Each row of the table is one of 10 crystals of space group Imm2 that contain carbon, and the columns give the volume per atom, net spin moment per atom and formation energy. These values were obtained by calculation with PBE in VASP.

| crystal | volume per atom (Å³) | net moment per atom (μB) | formation energy (eV/atom) |
|---|---|---|---|
| LuTiFe11C | 12.3 | 1.51 | -0.110 |
| Cr23B2C4 | 10.2 | 0.00 | -0.099 |
| V3Co3W6C2 | 12.7 | 0.00 | -0.126 |
| Nb6V3Ni3C2 | 13.9 | 0.00 | -0.330 |
| Ta6V3Ni3C2 | 13.7 | 0.00 | -0.401 |
| Ta6V3Fe3C2 | 13.7 | 0.20 | -0.333 |
| YTiFe11C | 12.5 | 1.53 | -0.096 |
| Mn19Cr4B2C4 | 9.8 | 0.34 | -0.134 |
| Co3Re2B3C2 | 9.1 | 0.00 | 0.065 |
| V2Au2IrC5 | 10.8 | 0.00 | 0.461 |

Of all the crystals listed, Nb6V3Ni3C2 has the largest volume per atom and Co3Re2B3C2 the smallest volume per atom, with 13.9 Å³ and 9.1 Å³. As a rough rule, crystals with a larger volume per atom tend to have a lower formation energy. YTiFe11C and Mn19Cr4B2C4 run against this tendency. YTiFe11C has the larger volume per atom of the two (12.5 Å³ and 9.8 Å³), while its formation energy is higher (-0.096 eV/atom and -0.134 eV/atom). Averaged over the 3 crystals that contain boron, the volume per atom is 9.7 Å³, compared with 12.8 Å³ for the remaining crystals.